The table lists the density, volume per atom and formation energy of 12 crystals of space group P-3m1, calculated with PBE+D3(BJ) in VASP 6.6.1. Unlike the other columns, the mean atomic mass comes directly from the formula, not from the calculations.

```
crystal    mean atomic mass (u)  density (g/cm³)  volume per atom (Å³)  formation energy (eV/atom)
Al2SiPbO6                 38.52            5.570                  11.5                       -2.11
ZrTaS4                    66.74            5.525                  20.1                       -1.36
NbWS4                     67.50            6.229                  18.0                       -1.04
WMoS4                     68.01            6.513                  17.3                       -0.98
Li2Ag4Se3                 75.81            6.693                  18.8                       -0.27
Ti3TaSe8                  79.69            6.418                  20.6                       -1.04
SiSn3Se8                  84.67            5.765                  24.4                       -0.33
MoTeS                     85.20            6.885                  20.5                       -0.57
Zr2TeSe3                  91.16            5.997                  25.3                       -1.22
GaTlSeS                   96.28            6.218                  25.7                       -0.34
NbWSe4                    98.77            8.002                  20.5                       -0.69
LiInI4                   104.89            5.420                  32.1                       -0.86
```

The volume per atom spans from 11.5 Å³ for Al2SiPbO6 to 32.1 Å³ for LiInI4. In most cases, the mean atomic mass is higher where the volume per atom is larger. Compared with NbWSe4, SiSn3Se8 has a larger volume per atom, 24.4 Å³ against 20.5 Å³, and nevertheless a lower mean atomic mass, 84.67 u against 98.77 u. ZrTaS4 and WMoS4 break the trend as well: the volume per atom of ZrTaS4 is larger (20.1 Å³ against 17.3 Å³), while its mean atomic mass is lower (66.74 u against 68.01 u). The volume per atom of ZrTaS4, 20.1 Å³, is close to that of NbWSe4, 20.5 Å³. Their mean atomic masses, 66.74 u and 98.77 u, are not.